Crystals with the zinc-blende structure compared by mean nearest-neighbour distance and formation energy

For 14 crystals with the zinc-blende structure, the following table gives the mean nearest-neighbour distance and formation energy. All values were calculated with revTPSS, using VASP.

| crystal | mean nearest-neighbour distance (Å) | formation energy (eV/atom) |
|---|---|---|
| SiC | 1.8865 | -0.368 |
| MoC | 2.0206 | 0.485 |
| TiC | 2.0438 | -0.219 |
| BAs | 2.0722 | -0.008 |
| HfN | 2.1149 | -1.454 |
| SnC | 2.1923 | 0.685 |
| PtSi | 2.3260 | -0.216 |
| SiGe | 2.4095 | 0.034 |
| MgSe | 2.5839 | -1.316 |
| GaSb | 2.6519 | -0.097 |
| GeSn | 2.6583 | 0.019 |
| CdSe | 2.6645 | -0.547 |
| AlSb | 2.6762 | -0.092 |
| InSb | 2.8346 | -0.032 |

There is no obvious connection here between formation energy and mean nearest-neighbour distance. Looking down the column for mean nearest-neighbour distance, we find the largest value for InSb (2.8346 Å) and the smallest for SiC (1.8865 Å).